Density of states near the Fermi level and work function for a set of films that contain molybdenum

The table lists the density of states near the Fermi level and work function of 8 films that contain molybdenum, calculated with vdW-DF-C09 in SIESTA 5.4.2. All structures had first been relaxed, using PBEsol.

```json
[
  {"crystal": "MoP(11-20)", "crystal structure": "WC type", "film": "11.2 Å", "DOS within 0.2 eV of the Fermi level (states/eV per atom)": 0.729, "work function (eV)": 4.6},
  {"crystal": "FeMoSi2(001)", "crystal structure": "P2_1", "film": "4.7 Å", "DOS within 0.2 eV of the Fermi level (states/eV per atom)": 0.902, "work function (eV)": 3.9},
  {"crystal": "Zr2MoN3(10-10)", "crystal structure": "–", "film": "8 Å, Mo at the surface", "DOS within 0.2 eV of the Fermi level (states/eV per atom)": 0.607, "work function (eV)": 3.6},
  {"crystal": "HfMoN2(11-20)", "crystal structure": "P-6m2", "film": "4.5 Å", "DOS within 0.2 eV of the Fermi level (states/eV per atom)": 0.548, "work function (eV)": 3.5},
  {"crystal": "W5Mo2(110)", "crystal structure": "C2/m", "film": "8.6 Å", "DOS within 0.2 eV of the Fermi level (states/eV per atom)": 0.842, "work function (eV)": 4.3},
  {"crystal": "MoSiGe(110)", "crystal structure": "I4mm", "film": "11.5 Å", "DOS within 0.2 eV of the Fermi level (states/eV per atom)": 0.529, "work function (eV)": 4.2},
  {"crystal": "TiMoN(110)", "crystal structure": "I4_1md", "film": "5.9 Å", "DOS within 0.2 eV of the Fermi level (states/eV per atom)": 0.955, "work function (eV)": 3.3},
  {"crystal": "Ti2Mo2CN(100)", "crystal structure": "I-4m2", "film": "4.2 Å", "DOS within 0.2 eV of the Fermi level (states/eV per atom)": 0.754, "work function (eV)": 3.6}
]
```

No clear link between work function and density of states near the Fermi level appears in these data.